Calculations with r2SCAN in the unnamed plane-wave code give the minimum optical phonon frequency, volume per atom, formation energy and band gap for the 11 crystals of space group C2/m in the table below.

| crystal | min. optical phonon at Γ (cm⁻¹) | volume per atom (Å³) | formation energy (eV/atom) | band gap (eV) |
|---|---|---|---|---|
| Al2Ga2SiO8 | 163.3 | 10.081 | −2.700 | 4.44 |
| Sc2AlIn2N5 | 116.3 | 11.308 | −1.035 | 1.96 |
| Mg5SeS4 | 114.5 | 18.179 | −1.641 | 3.09 |
| Sc2O3 | 104.3 | 12.025 | −3.791 | 4.37 |
| Ti2SiGe | 79.5 | 15.178 | −0.509 | 0.00 |
| Cd2Ag3BiO6 | 36.7 | 15.697 | −0.807 | 0.00 |
| BaMg2Hg3O6 | 32.3 | 16.026 | −1.659 | 2.46 |
| ZrIn2F6 | 26.4 | 19.359 | −3.044 | 2.94 |
| SnPb3S4 | −48.4 | 26.139 | −0.619 | 0.34 |
| Y2Sc3GaN6 | −75.6 | 12.206 | −1.688 | 0.83 |
| LaMg2TaO6 | −114.4 | 13.441 | −3.088 | 3.69 |

The formation energy and the band gap tend to move in opposite directions: crystals with a higher formation energy usually have a smaller band gap. Al2Ga2SiO8 and LaMg2TaO6 go against this. Although Al2Ga2SiO8 has the higher formation energy of the two (−2.700 eV/atom and −3.088 eV/atom), its band gap of 4.44 eV is larger than the 3.69 eV of LaMg2TaO6.

Compare also Mg5SeS4 with Y2Sc3GaN6: with −1.641 eV/atom against −1.688 eV/atom, the formation energy of Mg5SeS4 is higher, and still the band gap of Mg5SeS4 is larger, at 3.09 eV against 0.83 eV for Y2Sc3GaN6. The 5 crystals that contain oxygen have a mean band gap of 2.99 eV, the others one of 1.53 eV. The table lists the phonon frequencies of the structure. Any frequency shown with a minus sign is in fact imaginary, and its presence means that this form of the structure is not stable.